On the density of states near the Fermi level, surface energy and work function of films with (100) faces

In the table that follows, 11 films with (100) faces are listed together with their density of states near the Fermi level, surface energy and work function. These values were not measured but calculated, with r2SCAN in VASP.

```
crystal          crystal structure    film  DOS within 0.2 eV of the Fermi level (states/eV per atom)  surface energy (J/m²)  work function (eV)
SrSnP(100)                  P4/nmm   8.6 Å                                                      0.325                   0.75                 3.3
Ba2Cu3O5(100)                 Cmmm   4.0 Å                                                      0.478                   0.82                 3.9
La2Sb(100)                  I4/mmm   4.6 Å                                                      1.765                   0.85                 2.7
YC2(100)                    I4/mmm   5.4 Å                                                      0.364                   1.37                 3.0
MgSc2Ga2(100)               P4/mbm   3.6 Å                                                      1.136                   1.52                 3.4
Zr2Sb(100)                  I4/mmm   6.1 Å                                                      1.316                   1.58                 3.6
ZrTiSi2Ge2(100)                 C2   6.6 Å                                                      0.545                   1.58                 4.1
PtIrGe2(100)                Pmn2_1   7.4 Å                                                      0.515                   1.64                 4.8
CuPt(100)                     C2/m  10.6 Å                                                      0.789                   2.00                 4.7
TaWMo(100)                    Fmm2   4.8 Å                                                      1.262                   3.68                 4.0
NbW2Mo3(100)                  C2/m  14.2 Å                                                      0.634                   3.90                 4.1
```

Crystals with a larger work function tended to have a higher surface energy as well. One exception was PtIrGe2(100): its work function was larger than that of NbW2Mo3(100) (4.8 eV against 4.1 eV), yet its surface energy, 1.64 J/m², was lower than the 3.90 J/m² of NbW2Mo3(100). Among the crystals of the table, PtIrGe2(100) had the largest work function, at 4.8 eV, and La2Sb(100) the smallest, at 2.7 eV.